Calculated minimum direct gap and mean nearest-neighbour distance for crystals that contain silicon

Values of minimum direct gap and mean nearest-neighbour distance for 8 crystals that contain silicon. They were calculated in VASP 6.6.1 with N12.

| crystal | minimum direct gap (eV) | mean nearest-neighbour distance (Å) |
|---|---|---|
| FeSi (P2_13) | 0.21 | 2.2579 |
| Zn2Si2As3P (C2) | 1.26 | 2.3072 |
| BaSiO3 (cubic perovskite) | 2.11 | 2.0348 |
| AlAgSiS4 (I-4) | 3.42 | 2.1865 |
| Zr2SiGeO8 (I-4) | 4.43 | 1.7710 |
| CaSiO3 (cubic perovskite) | 5.54 | 1.9200 |
| MgSiO3 (R3c) | 6.10 | 1.7880 |
| SiO2 (C222_1) | 6.19 | 1.5924 |

A larger mean nearest-neighbour distance mostly goes with a smaller minimum direct gap in this table. Compare Zn2Si2As3P with FeSi. Zn2Si2As3P has the larger mean nearest-neighbour distance (2.3072 Å against 2.2579 Å), but its minimum direct gap is larger (1.26 eV against 0.21 eV). The largest minimum direct gap is that of SiO2, at 6.19 eV. The smallest minimum direct gap is that of FeSi, at 0.21 eV.

Makeability is not shown here. Some entries are crystals that exist only on paper.